Basal-plane lattice thermal conductivity at 300 K and lattice parameter a of crystals of space group P3m1

Using UPET at the PET-OMat-S+D3(BJ) level, we calculated the basal-plane lattice thermal conductivity at 300 K and lattice parameter a of 7 crystals of space group P3m1. The values are listed below. No calculation was needed for the mean atomic mass, which is obtained from the formula.

```
crystal   basal-plane lattice thermal conductivity at 300 K (W/(m K))  mean atomic mass (u)  a (Å)
Zn2CdTe3                                                            4                104.33  4.396
Cd3TeS2                                                             3                 88.16  4.287
Zn3TeS2                                                             9                 64.64  3.968
GaInP2                                                             42                 61.62  3.997
Al2GaAs3                                                           42                 58.08  4.013
Al2BAs3                                                            34                 48.26  3.802
AlBPN                                                             220                 20.69  3.154
```

The largest lattice parameter a here is that of Zn2CdTe3, 4.396 Å, and the smallest is found for AlBPN, 3.154 Å. There is a general tendency for the mean atomic mass to rise with the lattice parameter a: a larger lattice parameter a mostly goes with a higher mean atomic mass.

The trend does not hold everywhere. Compare Al2GaAs3 and Zn3TeS2, with a lattice parameter a of 4.013 Å and 3.968 Å respectively. Although Al2GaAs3 has the larger lattice parameter a, its mean atomic mass of 58.08 u is lower than the 64.64 u found for Zn3TeS2. The 3 crystals that contain aluminium have a mean lattice parameter a of 3.656 Å, compared with 4.162 Å for the others.